Let's look at 10 point defects in crystals that contain oxygen. We use the unnamed code with HSE06+D3(BJ)-ATM to calculate their gap between filled and empty levels and maximum atomic spin moment, and the table sums them up. We take the crystal structures as relaxed beforehand with PBEsol, and compute everything here on top of them.

| crystal | crystal structure | defect | gap between filled and empty levels (eV) | max. spin moment of an atom (μB) |
|---|---|---|---|---|
| Zn2CuAs2O8 | P-1 | Sn-doped, cell of 26 atoms | 1.2 | 0.742 |
| LaScO3 | Pnma | La vacancy, cell of 39 atoms | 0.2 | 0.615 |
| SrTiGeO5 | P2_1/c | O vacancy (site 4 of 5), cell of 31 atoms | 0.4 | 0.603 |
| Ba2TaAlO6 | Fm-3m | Ta vacancy, cell of 39 atoms | 0.0 | 0.536 |
| MgZnO2 | P3m1 | Mg vacancy, +2% biaxial strain in the (0001) plane, cell of 35 atoms | 0.3 | 0.458 |
| Sc2Zn2GaInO8 | Cm | Sc vacancy (site 2 of 2), cell of 27 atoms | 0.4 | 0.455 |
| Ba3HfTi2O9 | Cmm2 | P-doped, cell of 30 atoms | 1.3 | 0.412 |
| In2SiGeO7 | Cm | Al-doped, cell of 44 atoms | 1.7 | 0.405 |
| Si2CO6 | C2 | 16.7% B | 0.8 | 0.221 |
| TiSi2O6 | C2 | Ga-doped, cell of 36 atoms | 0.0 | 0.161 |

Sorting by maximum atomic spin moment doesn't sort the crystals by gap between filled and empty levels in any clear way.